Crystals that contain arsenic: band gaps

This page collects 11 crystals that contain arsenic together with their band gaps, which we calculated with LDA using GPAW. These calculations start from structures that had already been relaxed with PBE. The mean atomic mass in the table was not calculated but simply worked out from each formula. The calculations cannot confirm that all of these crystals can be produced, and some of them have so far existed only on paper.

```json
[
  {"crystal": "In3As2P (Imm2)", "band gap (eV)": 0.00, "mean atomic mass (u)": 87.5},
  {"crystal": "In5BSbAs4P (Pm)", "band gap (eV)": 0.00, "mean atomic mass (u)": 86.4},
  {"crystal": "Ga2In3As2P3 (Cm)", "band gap (eV)": 0.00, "mean atomic mass (u)": 72.7},
  {"crystal": "Al2In3Sb4As (Cm)", "band gap (eV)": 0.00, "mean atomic mass (u)": 96.0},
  {"crystal": "AlGaIn2As4 (Pmm2)", "band gap (eV)": 0.00, "mean atomic mass (u)": 78.3},
  {"crystal": "KMgZn3AsO3 (Amm2)", "band gap (eV)": 0.33, "mean atomic mass (u)": 42.5},
  {"crystal": "Al2In2AsP3 (R3m)", "band gap (eV)": 0.50, "mean atomic mass (u)": 56.4},
  {"crystal": "KNaGeAs2 (C2)", "band gap (eV)": 0.53, "mean atomic mass (u)": 56.9},
  {"crystal": "AlGa3As3P (Cm)", "band gap (eV)": 0.56, "mean atomic mass (u)": 61.5},
  {"crystal": "Al3Ga3AsP5 (P1)", "band gap (eV)": 1.40, "mean atomic mass (u)": 43.3},
  {"crystal": "Bi2AsPO8 (C2)", "band gap (eV)": 3.24, "mean atomic mass (u)": 54.3}
]
```

Sorting the table by band gap shows the mean atomic mass mostly falling, so crystals with a larger band gap usually have a lower mean atomic mass. AlGa3As3P and KMgZn3AsO3 break the pattern: AlGa3As3P has the larger band gap of the two (0.56 eV versus 0.33 eV), and still its mean atomic mass (61.5 u) is higher than that of KMgZn3AsO3 (42.5 u).